On the band gaps of crystals of space group P4/mmm that contain iodine

The following table holds calculated band gaps for 7 crystals of space group P4/mmm that contain iodine. The calculations used PBEsol and were run in ABINIT. The column of mean atomic mass follows from the chemical formula and was not calculated.

```json
[
  {"crystal": "Li2ICl", "band gap (eV)": 4.4, "mean atomic mass (u)": 44.06},
  {"crystal": "RbIBr2", "band gap (eV)": 1.2, "mean atomic mass (u)": 93.04},
  {"crystal": "CsPbIF2", "band gap (eV)": 2.0, "mean atomic mass (u)": 101.00},
  {"crystal": "Ag2IBr", "band gap (eV)": 0.2, "mean atomic mass (u)": 105.64},
  {"crystal": "Cs2LiAsI6", "band gap (eV)": 0.0, "mean atomic mass (u)": 110.91},
  {"crystal": "Na2SnPbI6", "band gap (eV)": 0.5, "mean atomic mass (u)": 113.33},
  {"crystal": "Cs2GeSnI6", "band gap (eV)": 0.0, "mean atomic mass (u)": 121.86}
]
```

Crystals with a larger band gap tend to have a lower mean atomic mass, though not without exception. CsPbIF2 and RbIBr2 depart from this pattern. The band gap is larger for CsPbIF2 (2.0 eV) than for RbIBr2 (1.2 eV), yet the mean atomic mass of CsPbIF2, at 101.00 u, is higher than the 93.04 u found for RbIBr2. Calculations with PBEsol generally yield band gaps smaller than the measured ones. Calculations of this kind do not show whether all of these crystals can be made, and some of them exist only on paper.